Density of states near the Fermi level, change in volume per atom and distance to the site's neighbours of point defects in crystals that contain zirconium

Data: density of states near the Fermi level, change in volume per atom and distance to the site's neighbours of 18 point defects in crystals that contain zirconium, each value calculated in Quantum ESPRESSO with PBE.

| crystal | crystal structure | defect | DOS within 0.4 eV of the Fermi level (states/eV per atom) | change in volume (%) | mean distance to neighbours (Å) |
|---|---|---|---|---|---|
| Zr4C3N | R-3m | 25% Hf | 0.17 | -0.9 | 2.34 |
| ZrN | rock salt | Ti-doped, cell of 32 atoms | 0.34 | -1.1 | 2.25 |
| ZrHf | R-3m | 6.25% Sc | 1.49 | 0.0 | 3.21 |
| ZrWN2 | P-6m2 | Ta-doped, cell of 32 atoms | 0.40 | 0.4 | 2.14 |
| Zr2SnC | P6_3/mmc | 25% Ge | 0.38 | -2.0 | 3.14 |
| Zr4HfN5 | R-3m | 25% Sn | 0.21 | 16.4 | 3.11 |
| Zr8C3N5 | Cmm2 | 6.25% Nb | 0.28 | -0.8 | 2.29 |
| Zr3Ti4NbN8 | Pm | 12.5% S | 0.38 | 7.0 | 2.50 |
| Zr2Ti3N5 | C2/m | Pb-doped, cell of 30 atoms | 0.39 | 4.8 | 2.42 |
| ZrHfN2 | P4/mmm | Ta-doped, cell of 32 atoms | 0.31 | -0.6 | 2.29 |
| MgZrCu2C2 | P4/mmm | 12.5% N | 0.45 | -0.8 | 1.90 |
| ZrV2 | cubic Laves | 6.25% Ta | 1.77 | 1.5 | 2.70 |
| ZrTiC2 | R-3m | Hf-doped, cell of 28 atoms | 0.17 | -0.3 | 2.30 |
| ZrHfTi2Si8 | Cm | W-doped, cell of 24 atoms | 0.37 | -0.3 | 2.69 |
| Zr6CuBi2 | P-62m | 8.33% Hf | 0.81 | -0.1 | 3.22 |
| ZrTe | NiAs type | Cl-doped, cell of 36 atoms | 0.51 | -1.1 | 2.87 |
| Zr2Hf2CN3 | R-3m | 16.7% O | 0.30 | 0.3 | 2.37 |
| Zr3TiN4 | Pm-3m | Mo-doped, cell of 32 atoms | 0.40 | 0.0 | 2.34 |

The distance to the site's neighbours does not follow the change in volume per atom in any evident way in this table.